### Results for point defects in crystals that contain selenium: density of states near the Fermi level and maximum shift of a host atom

The table gives density of states near the Fermi level and maximum shift of a host atom for 8 point defects in crystals that contain selenium, calculated with rev-vdW-DF2 in Quantum ESPRESSO.

| crystal | crystal structure | defect | DOS within 0.4 eV of the Fermi level (states/eV per atom) | max. shift of a host atom (Å) |
|---|---|---|---|---|
| NbW2MoSe8 | P-6m2 | Mo-on-W antisite, cell of 36 atoms | 0.254 | 0.01 |
| Pt5TeSe8S | P3m1 | Pt vacancy (site 2 of 5), cell of 44 atoms | 0.338 | 0.16 |
| HfMoTeSe3 | P3m1 | Te-on-Hf antisite, cell of 24 atoms | 0.343 | 0.24 |
| TiWSe4 | P-6m2 | Se vacancy (next to 3 W), cell of 23 atoms | 0.391 | 0.08 |
| TiMo3Te6Se2 | P3m1 | Se vacancy (next to 3 Ti), cell of 35 atoms | 0.199 | 2.20 |
| NbW3SeS7 | P3m1 | W vacancy (site 1 of 3), cell of 35 atoms | 0.376 | 0.13 |
| NbMoTe2Se2 | P-6m2 | Mo-on-Te antisite, cell of 24 atoms | 0.569 | 0.20 |
| TaMoSe4 | P-6m2 | Se vacancy (next to 3 Mo), cell of 23 atoms | 0.489 | 0.04 |

The Se vacancy in TiMo3Te6Se2 has the largest maximum shift of a host atom in the table, at 2.20 Å, and the Mo-on-W antisite in NbW2MoSe8 the smallest, at 0.01 Å. No clear pattern links the maximum shift of a host atom to the density of states near the Fermi level among these crystals. Mean maximum shift of a host atom: 0.70 Å for the 4 crystals that contain tellurium, 0.07 Å for the rest.